The table below gives the change in volume per atom and density of states near the Fermi level of 8 lead-doped crystals that contain nickel. I calculated all values with r2SCAN in the unnamed plane-wave code.

| crystal | crystal structure | defect | change in volume (%) | DOS within 0.4 eV of the Fermi level (states/eV per atom) |
|---|---|---|---|---|
| Co2NiS4 | I4_1/amd | Pb-doped, cell of 28 atoms | 6.1 | 0.570 |
| Ni2Pt2SiGe3 | Pm | Pb-doped, cell of 32 atoms | 3.9 | 0.377 |
| Ni4Si3Ge | R3 | Pb-doped, cell of 32 atoms | 3.4 | 0.379 |
| NiPdSiGe | Pm | Pb-doped, cell of 32 atoms | 2.5 | 0.291 |
| Al3Ni2 | P-3m1 | Pb-doped, cell of 30 atoms | 2.4 | 0.257 |
| ThNi2Ge2 | I4/mmm | Pb-doped, +0.75% biaxial strain in the (001) plane, cell of 25 atoms | 1.8 | 0.571 |
| InNi | CsCl type | Pb-doped, cell of 32 atoms | 0.9 | 0.458 |
| InNi3Sn2 | P6/mmm | Pb-doped, cell of 36 atoms | 0.5 | 0.430 |

I find no clear connection between the change in volume per atom and the density of states near the Fermi level of these crystals. Taking the 3 crystals that contain silicon as a group, I obtain a mean density of states near the Fermi level of 0.349 states/eV per atom, against 0.457 states/eV per atom for all other entries. Pb-doped ThNi2Ge2 has the highest density of states near the Fermi level in the table, at 0.571 states/eV per atom, while Pb-doped Al3Ni2 has the lowest, at 0.257 states/eV per atom.